Calculated values of the longitudinal speed of sound and elastic constant C44 for 12 crystals of space group P-3m1 are collected in the table. The calculations used MACE-MPA-0 in MACE 0.3.16.

```
crystal     longitudinal speed of sound (km/s)  C44 (GPa)
Zr3C2N                                     8.7        189
Ba3Hf2SnO9                                 5.9         92
Cd3Se2S                                    3.9         29
CsNaI2                                     2.2          6
AlPd2Si2                                   4.8         21
VMo3N4                                     8.8        183
Al8InPb3                                   3.0          7
GdLuO3                                     4.7         75
NaLiNi4O6                                  6.5         57
HfTa2N3                                    5.2        103
NiCu3Ru2                                   5.3         63
In3Ag2                                     2.6          9
```

In most cases, a crystal with a higher elastic constant C44 also has a higher longitudinal speed of sound. The tendency does not hold for HfTa2N3 and NaLiNi4O6: HfTa2N3 has the higher elastic constant C44, 103 GPa against 57 GPa, but a lower longitudinal speed of sound, 5.2 km/s against 6.5 km/s. For the 3 crystals that contain nitrogen, the elastic constant C44 averages 158 GPa. The other crystals average 40 GPa. At the top of the range of elastic constant C44 is Zr3C2N with 189 GPa. At the bottom is CsNaI2 with 6 GPa.